For 15 crystals that contain gallium, we calculated the band gaps with revPBE+D3(BJ), using GPAW, and collect the results in the following table. We did not relax the structures again. They had already been relaxed with PBE. The mean atomic mass is given for reference. It depends only on the formula and was not computed.

```
crystal       structure  band gap (eV)  mean atomic mass (u)
GaIn2Sb3          I-4m2          0.000                 110.8
Ga2SbAs           P-4m2          0.000                  84.0
AlGa2P3            C222          1.738                  43.2
AlGa4Sb2As2P         Cm          0.292                  73.0
Ga2In2Sb2AsP         P1          0.000                  89.8
AlGa4Sb2AsP2         Cm          0.432                  68.6
KGaBr3              R3c          0.000                  69.7
Ga2In2SbAs2P         C2          0.000                  84.0
Ga2In2AsP3         Amm2          0.515                  67.1
AlGa5P6              Cm          1.749                  46.8
Ga3InAsP3          Amm2          0.441                  61.5
Ga3AlN4              Cm          2.139                  36.5
Al2Ga2AsP3         Amm2          1.497                  45.2
Al2GaInSe6           R3          0.000                  71.2
Al2GaInN4         P-42m          1.819                  36.8
```

If the table is split into the 8 crystals that contain aluminium and the others, the mean band gap is 1.208 eV for the first group and 0.137 eV for the second. In most cases, a larger band gap goes together with a lower mean atomic mass. A comparison of AlGa4Sb2As2P with KGaBr3 runs against this tendency: AlGa4Sb2As2P has a larger band gap (0.292 eV against 0.000 eV), and yet its mean atomic mass, 73.0 u, is higher than the 69.7 u of KGaBr3. With revPBE+D3(BJ), calculated band gaps tend to be smaller than measured values.